## Calculated minimum direct gaps for crystals of three elements

We calculated minimum direct gaps for 17 crystals of three elements with revTPSS, using VASP, and put the results in the table below. The atomic positions and cells were relaxed with r2SCAN first. The mean atomic mass is fixed by the formula alone and isn't an output of the calculations.

```
crystal    structure  minimum direct gap (eV)  mean atomic mass (u)
MgSiO3           R-3                    6.441                  20.1
Mg3Al2N4        C2/c                    2.854                  20.3
NiCO3           R-3c                    2.186                  23.7
Mg3ZnO4         Cmmm                    3.501                  25.3
ScVO4       I4_1/amd                    2.773                  26.6
AlCuO2          R-3m                    2.531                  30.6
CaCo2O4         Pnma                    0.804                  31.7
GeSnO4          Pmmm                    1.061                  42.6
Zr3Ge3N8          R3                    2.342                  43.1
WGeO5           I4mm                    2.309                  48.1
ScTaO4           P-1                    3.646                  48.3
ScTaO4        I4_1/a                    4.247                  48.3
Zr3Hf2O10       C2/m                    3.652                  52.7
AlIn3N4           Pm                    0.250                  53.4
ZrHfO4          Pmmn                    4.364                  55.6
AgAuF4        I4/mcm                    1.014                  63.5
AgBiSe2         R-3m                    0.944                 118.7
```

- Sorting by mean atomic mass doesn't put minimum direct gap in any recognisable order here.
- The mean atomic mass of Zr3Hf2O10 is 52.7 u, that of AlIn3N4 is 53.4 u, so hardly any difference. Their minimum direct gap, though, is 3.652 eV versus 0.250 eV.
- The 3 crystals that contain magnesium have a mean minimum direct gap of 4.265 eV, the rest 2.295 eV.
- MgSiO3 has the largest minimum direct gap here, 6.441 eV. At the other end is AlIn3N4, with 0.250 eV.